**Calculated mean nearest-neighbour distance, minimum direct gap and electron affinity of films with (110) faces**

Listed below are the mean nearest-neighbour distance, minimum direct gap and electron affinity of 13 films with (110) faces, each of them calculated at the r2SCAN level with the unnamed plane-wave code.

| crystal | crystal structure | film | mean nearest-neighbour distance (Å) | minimum direct gap (eV) | electron affinity (eV) |
|---|---|---|---|---|---|
| InSb(110) | zinc blende | 11.6 Å | 2.82 | 0.888 | 3.9 |
| Ba4P2O(110) | Cmce | 6.5 Å | 2.76 | 1.066 | 1.5 |
| InAs(110) | zinc blende | 10.9 Å | 2.63 | 0.955 | 4.1 |
| InAgSe2(110) | I-42d | 13.1 Å | 2.58 | 1.175 | 4.7 |
| CuI(110) | zinc blende | 12.6 Å | 2.56 | 1.985 | 2.8 |
| CdSiP2(110) | I-42d | 18.0 Å | 2.31 | 1.429 | 4.3 |
| ZnCdO2(110) | P4/mmm | 9.2 Å | 2.16 | 1.954 | 4.4 |
| SiS2(110) | I-42d | 7.8 Å | 2.06 | 2.750 | 4.3 |
| Ag2O3(110) | Fdd2 | 12.1 Å | 1.98 | 0.236 | 6.1 |
| ThGeO4(110) | I4_1/amd | 12.8 Å | 1.85 | 4.178 | 3.2 |
| GeO2(110) | rutile | 6.3 Å | 1.81 | 2.622 | 5.8 |
| LuVO4(110) | I4_1/amd | 5.0 Å | 1.79 | 3.438 | 4.5 |
| BSbO4(110) | I4_1/amd | 4.4 Å | 1.60 | 2.090 | 6.3 |

Of all the crystals listed, ThGeO4(110) shows the largest minimum direct gap (4.178 eV), while the smallest minimum direct gap belongs to Ag2O3(110) (0.236 eV). Broadly speaking, the mean nearest-neighbour distance falls as the minimum direct gap rises in this set, so that crystals with a larger minimum direct gap mostly show a smaller mean nearest-neighbour distance.

The comparison between InAgSe2(110) and Ag2O3(110) does not fit this picture. The minimum direct gap of InAgSe2(110) is 1.175 eV, larger than the 0.236 eV of Ag2O3(110), but the mean nearest-neighbour distance of InAgSe2(110) is larger, at 2.58 Å compared with 1.98 Å. Another case runs against the trend. Although the minimum direct gap of ThGeO4(110) is larger than that of BSbO4(110) (4.178 eV versus 2.090 eV), the mean nearest-neighbour distance of ThGeO4(110) is larger, at 1.85 Å compared with 1.60 Å. Averaging the minimum direct gap separately gives 1.006 eV for the 3 crystals that contain indium and 2.175 eV for the rest of the table.